**Calculated change in volume per atom, density of states near the Fermi level and distance to the site's neighbours of point defects in crystals that contain boron**

The table lists change in volume per atom, density of states near the Fermi level and distance to the site's neighbours for 14 point defects in crystals that contain boron, calculated with r2SCAN in the unnamed plane-wave code.

```json
[
  {"crystal": "TlBAsP", "crystal structure": "R3m", "defect": "7.69% Ge", "change in volume (%)": -0.57, "DOS within 0.4 eV of the Fermi level (states/eV per atom)": 0.123, "mean distance to neighbours (Å)": 2.23},
  {"crystal": "HfB2", "crystal structure": "P6/mmm", "defect": "Ta-doped, cell of 24 atoms", "change in volume (%)": -1.18, "DOS within 0.4 eV of the Fermi level (states/eV per atom)": 0.131, "mean distance to neighbours (Å)": 2.49},
  {"crystal": "ReB2", "crystal structure": "P6_3/mmc", "defect": "P-doped, cell of 24 atoms", "change in volume (%)": 2.95, "DOS within 0.4 eV of the Fermi level (states/eV per atom)": 0.162, "mean distance to neighbours (Å)": 1.98},
  {"crystal": "ZrB2", "crystal structure": "P6/mmm", "defect": "W-doped, cell of 24 atoms", "change in volume (%)": -2.38, "DOS within 0.4 eV of the Fermi level (states/eV per atom)": 0.168, "mean distance to neighbours (Å)": 2.50},
  {"crystal": "MgB2", "crystal structure": "P6/mmm", "defect": "Sn-doped, cell of 72 atoms", "change in volume (%)": 0.64, "DOS within 0.4 eV of the Fermi level (states/eV per atom)": 0.208, "mean distance to neighbours (Å)": 2.53},
  {"crystal": "ThB6", "crystal structure": "Pm-3m", "defect": "Hf-doped, cell of 28 atoms", "change in volume (%)": 0.05, "DOS within 0.4 eV of the Fermi level (states/eV per atom)": 0.230, "mean distance to neighbours (Å)": 3.09},
  {"crystal": "ScB2", "crystal structure": "P6/mmm", "defect": "N-doped, cell of 24 atoms", "change in volume (%)": -1.90, "DOS within 0.4 eV of the Fermi level (states/eV per atom)": 0.260, "mean distance to neighbours (Å)": 1.83},
  {"crystal": "ThTiB4", "crystal structure": "Cmmm", "defect": "3.12% C", "change in volume (%)": -0.65, "DOS within 0.4 eV of the Fermi level (states/eV per atom)": 0.265, "mean distance to neighbours (Å)": 1.88},
  {"crystal": "Ru2B3", "crystal structure": "P6_3/mmc", "defect": "16.7% Ga", "change in volume (%)": 10.01, "DOS within 0.4 eV of the Fermi level (states/eV per atom)": 0.271, "mean distance to neighbours (Å)": 2.22},
  {"crystal": "WB", "crystal structure": "I4_1/amd", "defect": "12.5% Ta", "change in volume (%)": 0.94, "DOS within 0.4 eV of the Fermi level (states/eV per atom)": 0.298, "mean distance to neighbours (Å)": 2.37},
  {"crystal": "NaPt3B", "crystal structure": "P6/mmm", "defect": "25% Se", "change in volume (%)": 6.48, "DOS within 0.4 eV of the Fermi level (states/eV per atom)": 0.316, "mean distance to neighbours (Å)": 2.36},
  {"crystal": "Mo5B6", "crystal structure": "Cmmm", "defect": "20% V", "change in volume (%)": -2.33, "DOS within 0.4 eV of the Fermi level (states/eV per atom)": 0.391, "mean distance to neighbours (Å)": 2.29},
  {"crystal": "TiB", "crystal structure": "Pnma", "defect": "W-doped, cell of 32 atoms", "change in volume (%)": -0.58, "DOS within 0.4 eV of the Fermi level (states/eV per atom)": 0.450, "mean distance to neighbours (Å)": 2.37},
  {"crystal": "Mo3B2", "crystal structure": "P4/mbm", "defect": "C-doped, cell of 30 atoms", "change in volume (%)": -0.42, "DOS within 0.4 eV of the Fermi level (states/eV per atom)": 0.493, "mean distance to neighbours (Å)": 1.88}
]
```

The table shows no clear relation between distance to the site's neighbours and density of states near the Fermi level. C-doped Mo3B2 has the highest density of states near the Fermi level in the table (0.493 states/eV per atom), and TlBAsP with 7.69% Ge has the lowest density of states near the Fermi level (0.123 states/eV per atom).